The densities of states near the Fermi level in the following table are calculated values. They were obtained with WC in FLEUR MaX-R8.1 for 7 crystals of space group P-6. Note the two steps: the structures were relaxed with r2SCAN, and the properties were calculated afterwards with a different method. The mean atomic mass follows from the formula of each crystal, so it is not a calculated result.

```
crystal,DOS within 0.2 eV of the Fermi level (states/eV per atom),mean atomic mass (u)
NbV2N3,0.291,39.5
Ti3Co3Si2Ge,0.768,49.9
Zr2NbN3,0.639,52.9
NbMo2N3,0.806,54.5
Ta2NbN3,0.113,82.8
AlPd6BBi,0.308,98.4
TlPd6BBi,0.363,118.1
```

The density of states near the Fermi level ranges from 0.113 states/eV per atom for Ta2NbN3 to 0.806 states/eV per atom for NbMo2N3. For these crystals, knowing the density of states near the Fermi level tells you little about the mean atomic mass.